## Calculated effective hole mass, minimum direct gap and formation energy for crystals of space group Cm

The table below lists the effective hole mass, minimum direct gap and formation energy of 12 crystals of space group Cm, all calculated with PBEsol in VASP.

```
crystal        hole mass (mₑ)  minimum direct gap (eV)  formation energy (eV/atom)
Rb2Ge2I3Br3             0.052                     0.45                       -1.08
Ga3In2As3P2             0.077                     0.39                       -0.27
Zn3CdHgTe5              0.118                     0.56                       -0.34
ZnCd4Te5                0.150                     0.71                       -0.38
Cd4HgS5                 0.210                     0.65                       -0.53
Sc2Sb2Te3S3             0.258                     0.99                       -0.79
Bi3SbTe3S3              0.305                     0.62                       -0.22
Sc2AsN                  0.482                     1.08                       -1.38
Sc2GaInS6               0.664                     1.68                       -1.22
AlInSe3                 0.699                     1.09                       -0.61
LaY3Si6N8O6             1.394                     3.30                       -2.23
ZrSi2Ge4SnO16           1.455                     2.06                       -2.17
```

As a rule of thumb for this table, the effective hole mass is larger in crystals whose minimum direct gap is larger. The tendency does not hold everywhere. Compare ZnCd4Te5 and Bi3SbTe3S3: the minimum direct gap is 0.71 eV for ZnCd4Te5 and 0.62 eV for Bi3SbTe3S3, while the effective hole mass is 0.150 mₑ for ZnCd4Te5 and 0.305 mₑ for Bi3SbTe3S3, so the effective hole mass of ZnCd4Te5 is smaller. Averaged over the 3 crystals that contain cadmium, the effective hole mass is 0.159 mₑ. For the rest it is 0.598 mₑ.